Table of change in volume per atom and maximum atomic spin moment for point defects in crystals that contain oxygen

The values in the following table are change in volume per atom and maximum atomic spin moment for 14 point defects in crystals that contain oxygen, all computed with LDA in the unnamed code.

```
crystal     crystal structure                                                                defect  change in volume (%)  max. spin moment of an atom (μB)
TaNb2VO10                Amm2                                                              12.5% Ti                 −0.63                             0.121
Zn3CuO4                  C2/m                                                              8.33% Fe                 −0.52                             3.504
AlGaBi2O6                  R3                                            Sn-doped, cell of 40 atoms                 −0.46                             0.157
BaSrTiSnO6              F-43m                                            La-doped, cell of 40 atoms                 −0.45                             0.158
CaMoO4                 I4_1/a                                                                25% Ta                 −0.33                             0.115
Sr2TiNbO6              P4/mmm                                            Co-doped, cell of 40 atoms                 −0.14                             2.219
Sr3CdIrO6                R-3c                                            Ga-doped, cell of 44 atoms                 −0.12                             0.516
La2O3                    C2/m  N-doped, −2.4% biaxial strain in the (10-10) plane, cell of 40 atoms                  0.27                             0.561
MgSiO3                    R-3                                            Au-doped, cell of 70 atoms                  1.66                             0.428
Al3GaO6                    R3                                            Sn-doped, cell of 40 atoms                  2.67                             0.132
LiNbO3                    R3c                                                               12.5% K                  3.20                             0.690
ScAlGaInO6                 R3                                            Hg-doped, cell of 40 atoms                  3.44                             0.188
Al2O3                    R-3c                                            Er-doped, cell of 40 atoms                  3.61                             2.827
LaYO3                   P-3m1                                             P-doped, cell of 30 atoms                  5.38                             0.347
```

Zn3CuO4 with 8.33% Fe has the largest maximum atomic spin moment here, at 3.504 μB, and CaMoO4 with 25% Ta the smallest, at 0.115 μB. Across these crystals, the change in volume per atom does not follow the maximum atomic spin moment in any obvious way.